Below are 17 point defects in crystals that contain tantalum with their defect formation energy, maximum shift of a host atom and outward shift of the neighbours. All values are calculated: PBEsol, run in VASP 6.6.1.

| crystal | crystal structure | defect | defect formation energy (eV) | max. shift of a host atom (Å) | mean outward shift of neighbours (Å) |
|---|---|---|---|---|---|
| LiTa2AgO6 | R3 | Ta vacancy (site 1 of 2), cell of 39 atoms | 12.769 | 0.92 | 0.148 |
| YTaGe2O8 | I-4m2 | Ge vacancy (site 2 of 2), cell of 35 atoms | 10.783 | 0.32 | 0.080 |
| Ta2Si3C5 | R3m | Si vacancy (site 1 of 3), cell of 39 atoms | 4.601 | 0.19 | 0.175 |
| YScTa2O8 | P2 | O vacancy (next to 1 Sc, 1 Ta and 1 Y), cell of 23 atoms | 6.872 | 0.18 | -0.029 |
| Zr2TaC | P6_3/mmc | Zr vacancy, cell of 31 atoms | 4.762 | 0.17 | 0.111 |
| TaWC2 | P-6m2 | W vacancy, cell of 31 atoms | 2.767 | 0.15 | 0.058 |
| TaMoC2 | P-6m2 | Ta vacancy, cell of 35 atoms | 4.984 | 0.12 | 0.104 |
| Ta3Nb2C5 | C2/m | Ta vacancy (site 2 of 2), cell of 29 atoms | 4.423 | 0.12 | 0.038 |
| Ta2Nb3WC3N3 | P31m | Ta vacancy, cell of 35 atoms | 3.959 | 0.12 | 0.083 |
| TiTaWC3 | Imm2 | W vacancy, cell of 29 atoms | 3.455 | 0.11 | 0.048 |
| ZrTaB4 | P6/mmm | Ta vacancy, cell of 23 atoms | 2.834 | 0.05 | -0.041 |
| K3TaNb2O9 | Amm2 | K vacancy (site 1 of 2), cell of 29 atoms | 4.525 | 0.04 | 0.026 |
| TiTaWN3 | P-6 | Ti-on-Ta antisite, cell of 36 atoms | -0.899 | 0.03 | -0.034 |
| TaNbN2 | P-3m1 | N vacancy (next to 3 Nb and 3 Ta), cell of 31 atoms | 3.220 | 0.03 | -0.014 |
| TaN | NiAs type | N vacancy, cell of 35 atoms | 4.040 | 0.03 | 0.032 |
| TaWN2 | Pmm2 | N vacancy (next to 4 Ta and 2 W), cell of 31 atoms | 2.507 | 0.02 | -0.012 |
| TaNbC2 | Pmm2 | Nb-on-Ta antisite, cell of 32 atoms | 0.060 | 0.01 | 0.007 |

The outward shift of the neighbours ranges from -0.041 Å for the Ta vacancy in ZrTaB4 to 0.175 Å for the Si vacancy in Ta2Si3C5. Where the outward shift of the neighbours is larger, the maximum shift of a host atom is mostly larger as well. Compare the W vacancy in TiTaWC3 and the O vacancy in YScTa2O8. The outward shift of the neighbours of the W vacancy in TiTaWC3 is larger (0.048 Å against -0.029 Å), but its maximum shift of a host atom, 0.11 Å, is smaller than that of the O vacancy in YScTa2O8, 0.18 Å. The tendency fails likewise for the Nb-on-Ta antisite in TaNbC2 and the Ta vacancy in ZrTaB4. Of the two, the Nb-on-Ta antisite in TaNbC2 has the larger outward shift of the neighbours (0.007 Å versus -0.041 Å), but its maximum shift of a host atom is smaller, at 0.01 Å versus 0.05 Å. The defects are neutral, and their energies are for atoms exchanged with the pure elements.